## Formation energy, mean nearest-neighbour distance and density of states near the Fermi level computed for crystals that contain tantalum

12 crystals that contain tantalum were calculated with TM in VASP 6.6.1. The table gives their formation energy, mean nearest-neighbour distance and density of states near the Fermi level.

| crystal | formation energy (eV/atom) | mean nearest-neighbour distance (Å) | DOS within 0.2 eV of the Fermi level (states/eV per atom) |
|---|---|---|---|
| YTaN2 (P6_3/mmc) | −1.56 | 2.27 | 0.037 |
| TaNbN2 (Pmma) | −1.23 | 2.20 | 0.182 |
| Ta3C2 (R-3m) | −0.71 | 2.18 | 0.284 |
| Ta3WC4 (Pm-3m) | −0.48 | 2.21 | 0.344 |
| Ta3MoC4 (Pm-3m) | −0.51 | 2.21 | 0.396 |
| TaRh3 (Cu3Au type) | −0.61 | 2.73 | 0.510 |
| Ta2WMoC4 (Pmm2) | −0.25 | 2.22 | 0.542 |
| TiTaSi (P4/nmm) | −0.59 | 2.60 | 0.571 |
| Ta2Al3Co (R-3m) | −0.42 | 2.59 | 0.779 |
| TaPt (Pmma) | −0.60 | 2.78 | 0.790 |
| Ta4Al3 (P6/mmm) | −0.22 | 2.63 | 0.800 |
| TaRu3 (Cu3Au type) | −0.18 | 2.74 | 1.106 |

The mean nearest-neighbour distance ranges from 2.18 Å for Ta3C2 to 2.78 Å for TaPt. Crystals with a higher density of states near the Fermi level mostly have a larger mean nearest-neighbour distance as well.

Ta2Al3Co and TaRh3 go against this: Ta2Al3Co has the higher density of states near the Fermi level (0.779 states/eV per atom against 0.510 states/eV per atom), yet its mean nearest-neighbour distance is smaller, 2.59 Å against 2.73 Å. Likewise, Ta3WC4 has a higher density of states near the Fermi level than YTaN2, with 0.344 states/eV per atom against 0.037 states/eV per atom, but a smaller mean nearest-neighbour distance, with 2.21 Å against 2.27 Å.